# Computed net spin moment per atom and Poisson's ratio for a set of crystals that contain copper

Values of net spin moment per atom and Poisson's ratio are given for 7 crystals that contain copper. They were obtained from PBE calculations run in VASP.

| crystal | structure | net moment per atom (μB) | Poisson's ratio |
|---|---|---|---|
| Co2Cu | CdI2 type | 1.08 | 0.2995 |
| MnCu3 | Cu3Au type | 1.00 | 0.3275 |
| CoNiCu | I4mm | 0.74 | 0.3044 |
| FeCu3 | P4/mmm | 0.66 | 0.3320 |
| AlCo2Cu | P4/mmm | 0.32 | 0.3059 |
| NiCu | P4/mmm | 0.25 | 0.3354 |
| ZnCuO2 | P-4m2 | 0.22 | 0.3967 |

The Poisson's ratio is highest for ZnCuO2 and lowest for Co2Cu, at 0.3967 and 0.2995 respectively. The table shows a broad inverse relation between Poisson's ratio and net spin moment per atom: a higher Poisson's ratio usually accompanies a smaller net spin moment per atom. Counter to this, MnCu3 combines a higher Poisson's ratio than CoNiCu (0.3275 against 0.3044) with a larger net spin moment per atom (1.00 μB against 0.74 μB). The Poisson's ratio of FeCu3, 0.3320, is close to that of NiCu, 0.3354. Their net spin moment per atom differs markedly, 0.66 μB against 0.25 μB.